Results for crystals that contain sulfur: maximum atomic spin moments

The maximum atomic spin moments shown here for 16 crystals that contain sulfur come from r2SCAN calculations run in VASP. rev-vdW-DF2 was used beforehand to relax the crystal structures. The mean atomic mass is not a calculated result but follows from the formula.

```
crystal,structure,mean atomic mass (u),max. spin moment of an atom (μB)
Ni2SbPS6,P31m,46.2,0.861
MnS2,Pnnm,39.7,1.164
TaVW2S8,Imm2,71.3,1.274
HfVSe2S2,P-3m1,75.2,1.372
ZrVSe2S2,P-3m1,60.7,1.379
VSn2S6,P-3m1,53.4,1.384
VSnSe2S2,P-3m1,65.3,1.389
VSnSe2S2,P3m1,65.3,1.396
FeWSeS3,P3m1,69.1,1.792
FeAuSO,R3m,75.2,1.977
ReSnSe2S2,P3m1,87.8,2.034
TiCrS4,P2/m,38.0,2.605
CrPS4,C2/m,35.2,2.971
MnS2,R-3m,39.7,3.064
MnS2,Fd-3m,39.7,3.108
MnPtS4,P2/m,63.0,3.190
```

The largest maximum atomic spin moment in the table belongs to MnPtS4 (3.190 μB), the smallest to Ni2SbPS6 (0.861 μB). No clear relation between mean atomic mass and maximum atomic spin moment can be seen in this table.